### Crystals that contain zinc: minimum direct gaps

Calculations with HSE06@PBE, performed in GPAW 26.7.0, yield the minimum direct gaps of the 10 crystals that contain zinc listed below. The crystal structures had previously been relaxed with PBEsol. The mean atomic mass is determined by the formula alone and requires no calculation.

| crystal | structure | minimum direct gap (eV) | mean atomic mass (u) |
|---|---|---|---|
| Zn8TeS7 | P3m1 | 0.99 | 54.69 |
| Zn5CdTe5Se | P3m1 | 1.21 | 96.36 |
| Zn2HgSeS2 | Imm2 | 1.56 | 79.07 |
| ZnCd7S8 | P3m1 | 2.16 | 69.30 |
| ZnP2 | P4_12_12 | 2.26 | 42.44 |
| Mg2Zn3CdS6 | P3m1 | 2.87 | 45.79 |
| ZnCdSn2O6 | R3 | 3.00 | 51.12 |
| Mg2ZnCdO4 | Amm2 | 3.03 | 36.30 |
| MgZn3O4 | Cm | 3.13 | 35.56 |
| ZnCd3F8 | Cmmm | 5.09 | 46.22 |

A larger minimum direct gap goes, as a rule, with a lower mean atomic mass. An exception is Zn2HgSeS2 compared with Zn8TeS7. Although Zn2HgSeS2 has the larger minimum direct gap, 1.56 eV against 0.99 eV, its mean atomic mass of 79.07 u is higher than the 54.69 u of Zn8TeS7. The minimum direct gap ranges from 0.99 eV for Zn8TeS7 to 5.09 eV for ZnCd3F8.